Using PBE as implemented in VASP 6.6.1, the formation energy and volume per atom of 11 crystals of three elements were calculated. The results are shown below. The column for mean atomic mass needs no calculation, since it follows from the chemical formula.

| crystal | mean atomic mass (u) | formation energy (eV/atom) | volume per atom (Å³) |
|---|---|---|---|
| Cr3Co3Bi2 (P-6m2) | 94 | 0.477 | 15.3 |
| SiSnPb (P3m1) | 118 | 0.262 | 32.8 |
| Lu2Mg9Sc (P-3m1) | 51 | -0.024 | 24.0 |
| La10MnGa3 (P6_3/mmc) | 118 | -0.182 | 30.9 |
| TiSi5C6 (P3m1) | 22 | -0.211 | 10.9 |
| Cr2RuB2 (Cmcm) | 45 | -0.369 | 9.6 |
| LaNi4Pt (Cmmm) | 95 | -0.458 | 15.2 |
| Ti2PdSi3 (C222) | 48 | -0.463 | 14.7 |
| NiBiO3 (P4mm) | 63 | -0.924 | 11.8 |
| Li8RhO6 (P6_3cm) | 17 | -1.603 | 9.8 |
| Mg2Ge3O8 (P6_3mc) | 30 | -1.986 | 10.7 |

In general, the volume per atom tends to be larger where the mean atomic mass is higher, though not in every case. Cr2RuB2 goes against this trend. Its mean atomic mass is higher than that of TiSi5C6, 45 u against 22 u. Yet its volume per atom is smaller, 9.6 Å³ against 10.9 Å³.